This section reports calculated substitution energy, change in volume per atom and distance to the site's neighbours for 17 point defects in crystals that contain copper. All values were obtained with PBEsol as implemented in GPAW.

| crystal | crystal structure | defect | substitution energy (eV) | change in volume (%) | mean distance to neighbours (Å) |
|---|---|---|---|---|---|
| CuH | wurtzite | Pb-doped, cell of 36 atoms | 2.02 | 5.96 | 2.3556 |
| ScAlCu2O4 | P-3m1 | N-doped, cell of 32 atoms | 4.65 | 0.21 | 1.7724 |
| Cu3SbSe4 | I-42m | Bi-doped, cell of 32 atoms | 0.01 | 0.70 | 2.7360 |
| TaCu3Se4 | P-43m | Te-doped, cell of 32 atoms | 0.51 | 0.87 | 2.5864 |
| ZrCuSiAs | P4/nmm | Ta-doped, cell of 32 atoms | 1.61 | −0.78 | 2.7073 |
| CuBS2 | I-42d | Be-doped, cell of 32 atoms | −0.89 | 1.63 | 2.0684 |
| AlCuTe2 | R-3m | Pb-doped, cell of 28 atoms | −0.04 | 4.19 | 3.0145 |
| Al4CuPt | I422 | Si-doped, cell of 24 atoms | 0.31 | −0.53 | 2.9628 |
| AlCuRu | half-Heusler | Ga-doped, cell of 24 atoms | 0.28 | −0.01 | 2.4292 |
| FeCu2SnS4 | Fmm2 | Bi-doped, cell of 32 atoms | 0.75 | 1.37 | 2.6531 |
| Cu2O | Pn-3m | Mg-doped, cell of 24 atoms | −1.54 | 2.13 | 1.9137 |
| Cu3SbS4 | I-42m | Si-doped, cell of 32 atoms | −1.67 | −2.76 | 2.1797 |
| CuS2 | Pa-3 | Cl-doped, cell of 24 atoms | 0.53 | 0.94 | 2.1357 |
| AlCuGeSe4 | I-4 | Hg-doped, cell of 35 atoms | 2.09 | 0.66 | 2.6288 |
| Cu3Sn | P6_3/mmc | Ge-doped, cell of 24 atoms | 0.12 | −1.76 | 2.6446 |
| TiAl4Cu | I4/mmm | Pb-doped, cell of 24 atoms | −0.16 | 1.54 | 2.7742 |
| GaCuSe2 | I-42d | Co-doped, cell of 32 atoms | 1.06 | −0.02 | 2.3266 |

At the two ends of the range in substitution energy are Si-doped Cu3SbS4, with −1.67 eV, and N-doped ScAlCu2O4, with 4.65 eV. In this table, the substitution energy shows no clear dependence on the change in volume per atom. The defects are neutral, and each energy is referenced to the pure elements as the source or sink of the exchanged atoms.